Calculated densities of states near the Fermi level are given for 15 crystals of four elements, using PBE as implemented in Quantum ESPRESSO. Unlike the other columns, the mean atomic mass comes from the formula alone.

| crystal | mean atomic mass (u) | DOS within 0.2 eV of the Fermi level (states/eV per atom) |
|---|---|---|
| ZrHfTi3N5 (Imm2) | 48.34 | 0.38 |
| ZrTi2MoSi4 (Pm) | 49.41 | 0.57 |
| Cu3AsP2Cl2 (Fmm2) | 49.80 | 0.44 |
| VAlCoCu (P4mm) | 50.10 | 0.84 |
| BaSc2ZrS4 (C2/m) | 55.84 | 0.41 |
| AlGaSbN (P3m1) | 58.12 | 0.35 |
| HfSi4Ge4C (R3m) | 59.34 | 0.43 |
| CrAlInCu (P4mm) | 64.34 | 0.46 |
| Ga2Fe3Co3Rh2 (P4mm) | 68.96 | 0.49 |
| ZrHf2TiN4 (Pmm2) | 69.01 | 0.36 |
| Hf2VMoN4 (P4mm) | 69.99 | 0.56 |
| LaCo2SiGe (I4mm) | 71.50 | 0.81 |
| Nb4BPTe2 (P-3m1) | 83.58 | 0.57 |
| TaNb2WGe4 (R3m) | 105.14 | 0.56 |
| Au4GePbP4 (Amm2) | 119.16 | 0.33 |

Densities of states near the Fermi level range from 0.33 states/eV per atom for Au4GePbP4 to 0.84 states/eV per atom for VAlCoCu. Across these crystals, density of states near the Fermi level does not follow mean atomic mass in any evident way. With a mean atomic mass of 49.80 u, Cu3AsP2Cl2 is close to VAlCoCu (50.10 u). Their densities of states near the Fermi level, however, are 0.44 states/eV per atom and 0.84 states/eV per atom. A mean density of states near the Fermi level of 0.71 states/eV per atom is found for the 3 crystals that contain cobalt. The remaining crystals average 0.45 states/eV per atom.